This section reports calculated values of the electron affinity and mean nearest-neighbour distance for 11 single layers. All calculations were carried out in GPAW at the RPBE level.

<table>
<tr><th>crystal</th><th>electron affinity (eV)</th><th>mean nearest-neighbour distance (Å)</th></tr>
<tr><td>CoCl2</td><td>5.7</td><td>2.481</td></tr>
<tr><td>BiSbSe3</td><td>5.0</td><td>2.904</td></tr>
<tr><td>Hf3SeS5</td><td>4.9</td><td>2.588</td></tr>
<tr><td>HfSeS</td><td>4.9</td><td>2.619</td></tr>
<tr><td>BiClO</td><td>4.8</td><td>2.610</td></tr>
<tr><td>VTe2</td><td>4.7</td><td>2.742</td></tr>
<tr><td>MoS2</td><td>4.3</td><td>2.425</td></tr>
<tr><td>Ga3P2N</td><td>4.1</td><td>2.039</td></tr>
<tr><td>Al4P3N</td><td>3.9</td><td>2.049</td></tr>
<tr><td>Al4PN3</td><td>3.2</td><td>1.890</td></tr>
<tr><td>AlP</td><td>3.0</td><td>2.290</td></tr>
</table>

The crystals CoCl2 and AlP mark the two ends of the range in electron affinity, with 5.7 eV and 3.0 eV, respectively. In general, the electron affinity is larger where the mean nearest-neighbour distance is larger. The trend does not hold for all pairs. The mean nearest-neighbour distance of VTe2 is larger than that of CoCl2 (2.742 Å against 2.481 Å), but its electron affinity is smaller (4.7 eV against 5.7 eV). Taken as a group, the 3 crystals that contain aluminium have a mean electron affinity of 3.4 eV, against 4.8 eV for the rest of the table.